Table of band gap and elastic constant C33 for crystals that contain magnesium

SIESTA was used to calculate band gap and elastic constant C33 at the PW91 level for 14 crystals that contain magnesium, and the table reports the values obtained.

```
crystal   structure  band gap (eV)  C33 (GPa)
KMgBi        P4/nmm            0.4         32
KMgSb        P4/nmm            1.3         34
KMgAs        P4/nmm            1.1         38
KMgP         P4/nmm            1.7         44
Li2MgPb    P6_3/mmc            0.0         56
Mg2CdSb2      P-3m1            0.0         67
MgSiAs2       I-42d            1.3         69
MgSiP2        I-42d            1.4         77
Mg2SeS          R3m            2.6         84
Mg3P2         P-3m1            1.3        100
MgCdAsCl      P-6m2            0.0        106
MgZn2N2       P-3m1            0.3        175
MgSiN2        I-42d            3.5        181
MgGeN2          R3m            0.0        277
```

No clear relation between elastic constant C33 and band gap is seen in this table.